For 9 crystals that contain magnesium, we calculated the band gap, mean nearest-neighbour distance and density with PBE, using GPAW 26.7.0. The results are collected in the table below. The column for the mean atomic mass is derived from the formula rather than from the calculations.

```
crystal    structure  band gap (eV)  mean nearest-neighbour distance (Å)  mean atomic mass (u)  density (g/cm³)
MgZn3S4        P-43m           2.27                                2.375                  43.6              3.5
CaMgHN         I-4m2           1.38                                2.261                  19.8              2.4
Rb2CaMgF6      Fm-3m           6.77                                2.264                  34.9              3.6
LiMg2Au      Heusler           0.00                                2.851                  63.1              5.9
Mg3ZnS4         Cmmm           1.24                                2.587                  33.3              3.2
MgV2GeO8        Amm2           0.80                                1.783                  27.2              3.8
Mg2GaPt        F-43m           0.00                                2.783                  78.4              7.8
MgGeP2         I-42d           1.49                                2.408                  39.7              2.9
MgAl5           C2/m           0.00                                2.881                  26.5              2.5
```

Crystals with a higher density tend to have a higher mean atomic mass as well, although the trend is not strict. An example that departs from the trend is MgV2GeO8. Its density of 3.8 g/cm³ lies above the 2.9 g/cm³ of MgGeP2, yet its mean atomic mass is lower: 27.2 u against 39.7 u.

The lower density of MgGeP2 compared with MgV2GeO8, despite its heavier atoms, follows from the volume per atom. Each atom in MgGeP2 occupies 22.62 Å³, while in MgV2GeO8 it occupies only 11.88 Å³, and since density is mean atomic mass over volume per atom, this outweighs the difference in mass. The values of the density span a range between CaMgHN, at 2.4 g/cm³, and Mg2GaPt, at 7.8 g/cm³.

The volumes calculated with PBE usually exceed the measured ones slightly. The densities are correspondingly slightly too low.